# Results for films that contain tin: electron affinity, band gap and ionisation energy

Below you will find electron affinity, band gap and ionisation energy of 9 films that contain tin. The numbers come from PBE calculations run in SIESTA. Before these calculations, the structures were relaxed with a different method, LDA.

```
crystal,crystal structure,film,electron affinity (eV),band gap (eV),ionisation energy (eV)
GeSn(11-20),R-3m,"4.3 Å, H-capped",3.16,1.7,4.86
ZrHfNi2Sn2(11-20),R3m,4.2 Å,3.52,0.3,3.87
SnPb4Se5(100),I4/mmm,8.5 Å,3.53,0.8,4.32
Si2GeSnC2(11-20),P3m1,3.5 Å,4.00,0.6,4.58
Ge2SnTe2Se(11-20),P3m1,6.2 Å,4.07,0.4,4.46
MgSnN2(11-20),R3m,6.7 Å,4.31,0.5,4.77
CdSnO3(0001),R-3,14.8 Å,4.54,1.6,6.17
SiGeSnN4(010),P2_1/m,6.2 Å,4.98,0.7,5.69
SnSiO4(010),Cmmm,6.4 Å,5.65,1.8,7.48
```

In most cases a larger band gap goes along with a higher ionisation energy. The trend breaks for SnPb4Se5(100) and MgSnN2(11-20). With 0.8 eV against 0.5 eV, the band gap of SnPb4Se5(100) is larger, while its ionisation energy of 4.32 eV is lower than the 4.77 eV of MgSnN2(11-20).